### Calculated values of maximum atomic spin moment and volume per atom across crystals that contain iron

Each row of the table corresponds to one of 8 crystals that contain iron and gives its maximum atomic spin moment and volume per atom. The values were calculated with vdW-DF-C09 using SIESTA.

```
crystal      structure  max. spin moment of an atom (μB)  volume per atom (Å³)
Cr3Fe3Sn2        P-6m2                             2.154                 13.78
Mn3Fe3Sn2        P-6m2                             1.940                 13.30
Fe3Co           P4/mmm                             2.539                 11.10
FeNi2O3          P-3m1                             3.518                  9.07
Fe5Si3        P6_3/mcm                             1.698                 11.11
FeCoF4            Cmmm                             3.732                 11.64
BiFeO3             R3c                             3.647                 12.11
Ca2Fe2S2OF2     I4/mmm                             2.841                 13.98
```

Of all entries, FeCoF4 has the largest maximum atomic spin moment, at 3.732 μB, while Fe5Si3 has the smallest maximum atomic spin moment, at 1.698 μB. In this table, the maximum atomic spin moment and the volume per atom show no clear relation to each other. Taken together, the 3 crystals in the table that contain oxygen reach a mean maximum atomic spin moment of 3.335 μB, while the others average 2.413 μB.